### Formation energy and mean nearest-neighbour distance of crystals that contain vanadium

SIESTA calculations with optB88-vdW give the formation energy and mean nearest-neighbour distance listed here for 7 crystals that contain vanadium. Unlike the other columns, mean atomic mass needs no calculation beyond the formula.

```
crystal      structure  mean atomic mass (u)  formation energy (eV/atom)  mean nearest-neighbour distance (Å)
ZrV2       cubic Laves                  64.4                      0.0329                                 2.75
HfV2       cubic Laves                  93.5                      0.0280                                 2.73
Sc2NbVSi4           Pm                  43.3                     −0.6078                                 2.53
Ta5VC6            C2/m                  85.6                     −0.7016                                 2.21
VAl2SbO8          P3m1                  29.6                     −2.2272                                 1.75
V2CdO6            C2/m                  34.5                     −2.5302                                 1.80
TiTaNbVO8         Pmm2                  41.7                     −2.8455                                 1.88
```

A higher formation energy is mostly found in crystals whose mean nearest-neighbour distance is larger. An exception: TiTaNbVO8 has a larger mean nearest-neighbour distance than VAl2SbO8 (1.88 Å against 1.75 Å), while its formation energy is lower (−2.8455 eV/atom against −2.2272 eV/atom). Mean formation energy: −2.5343 eV/atom for the 3 crystals that contain oxygen, −0.3121 eV/atom for the rest.